Table of outward shift of the neighbours, density of states near the Fermi level, defect formation energy and maximum shift of a host atom for point defects in crystals that contain hafnium

For 8 point defects in crystals that contain hafnium, the outward shift of the neighbours, density of states near the Fermi level, defect formation energy and maximum shift of a host atom were calculated with PBEsol, using Quantum ESPRESSO, and are collected in the table.

\begin{tabular}{lrrrrrr}
\hline
crystal & crystal structure & defect & mean outward shift of neighbours (Å) & DOS within 0.4 eV of the Fermi level (states/eV per atom) & defect formation energy (eV) & max. shift of a host atom (Å) \\
\hline
HfTiCN & R3m & C vacancy (next to 6 Ti), cell of 31 atoms & 0.102 & 0.3 & 0.99 & 0.12 \\
Zr2HfTiN4 & R3m & Hf vacancy, cell of 31 atoms & 0.089 & 0.3 & 3.42 & 0.11 \\
CaHfZnIr & F-43m & Ca-on-Zn antisite, cell of 32 atoms & 0.088 & 0.6 & 1.82 & 0.12 \\
ZrHfC2 & Pmmn & C vacancy (next to 4 Hf and 2 Zr), cell of 31 atoms & 0.077 & 0.2 & 1.26 & 0.08 \\
HfNb2CN2 & P-3m1 & Hf vacancy, cell of 23 atoms & 0.076 & 0.3 & 2.44 & 0.10 \\
Zr3Hf2NbN6 & P2/m & N vacancy (next to 2 Hf, 2 Nb and 2 Zr), cell of 23 atoms & 0.037 & 0.3 & 2.88 & 0.05 \\
HfAu2 & I4/mmm & Au-on-Hf antisite, cell of 27 atoms & 0.032 & 0.3 & 2.42 & 0.06 \\
HfB2 & P6/mmm & Hf vacancy, cell of 23 atoms & -0.006 & 0.2 & 5.81 & 0.01 \\
\hline
\end{tabular}

In general, the outward shift of the neighbours is larger where the maximum shift of a host atom is larger. One exception is given by the Ca-on-Zn antisite in CaHfZnIr and the Hf vacancy in Zr2HfTiN4, with values of maximum shift of a host atom of 0.12 Å and 0.11 Å and values of outward shift of the neighbours of 0.088 Å and 0.089 Å. Here the crystal with the larger maximum shift of a host atom, the Ca-on-Zn antisite in CaHfZnIr, has the smaller outward shift of the neighbours. The C vacancy in HfTiCN shows the largest outward shift of the neighbours of the table and the Hf vacancy in HfB2 the smallest. Neutral defects are assumed throughout, with energies for atoms exchanged with the pure elements.